**Effective electron mass, band gap and effective hole mass, crystals of three elements**

Table lists 16 crystals of three elements with effective electron mass, band gap and effective hole mass, calculated with LDA in CP2K.

<table>
<tr><th>crystal</th><th>structure</th><th>electron mass (mₑ)</th><th>band gap (eV)</th><th>hole mass (mₑ)</th></tr>
<tr><td>CrMoSe4</td><td>P-6m2</td><td>1.335</td><td>0.350</td><td>1.316</td></tr>
<tr><td>AlB5N6</td><td>P-62m</td><td>0.926</td><td>3.720</td><td>0.867</td></tr>
<tr><td>Ca6As3P</td><td>R-3m</td><td>0.526</td><td>0.745</td><td>0.564</td></tr>
<tr><td>PbSb2O6</td><td>P-31m</td><td>0.396</td><td>1.555</td><td>0.654</td></tr>
<tr><td>BiClO</td><td>P4/nmm</td><td>0.365</td><td>2.403</td><td>1.052</td></tr>
<tr><td>Al4As3P</td><td>R3m</td><td>0.347</td><td>1.380</td><td>0.279</td></tr>
<tr><td>Mg4ZnO5</td><td>I4/mmm</td><td>0.337</td><td>2.619</td><td>0.798</td></tr>
<tr><td>CdH2O2</td><td>P-3m1</td><td>0.301</td><td>1.475</td><td>1.037</td></tr>
<tr><td>GaAl3N4</td><td>Cm</td><td>0.298</td><td>3.767</td><td>0.680</td></tr>
<tr><td>NaTlO2</td><td>R-3m</td><td>0.226</td><td>0.654</td><td>1.084</td></tr>
<tr><td>In2PBr</td><td>R3m</td><td>0.216</td><td>1.086</td><td>0.578</td></tr>
<tr><td>Mg4TeSe3</td><td>P3m1</td><td>0.171</td><td>1.394</td><td>0.458</td></tr>
<tr><td>Ga3InP4</td><td>R3m</td><td>0.110</td><td>0.947</td><td>0.209</td></tr>
<tr><td>AlIn6P7</td><td>I-4m2</td><td>0.070</td><td>0.804</td><td>0.151</td></tr>
<tr><td>Zn5HgSe6</td><td>Pm</td><td>0.059</td><td>0.566</td><td>0.163</td></tr>
<tr><td>Zn3HgTe4</td><td>Amm2</td><td>0.056</td><td>0.661</td><td>0.126</td></tr>
</table>

Where the effective electron mass is larger, the effective hole mass is mostly larger too. Ca6As3P vs NaTlO2: the effective electron mass of Ca6As3P is larger (0.526 mₑ vs 0.226 mₑ), its effective hole mass smaller (0.564 mₑ vs 1.084 mₑ). Contrary to the trend. Mean effective hole mass: 0.925 mₑ for the 5 crystals that contain oxygen, 0.490 mₑ for the others. Range of effective hole mass: from 0.126 mₑ for Zn3HgTe4 to 1.316 mₑ for CrMoSe4. With LDA, band gaps are typically underestimated relative to measurement.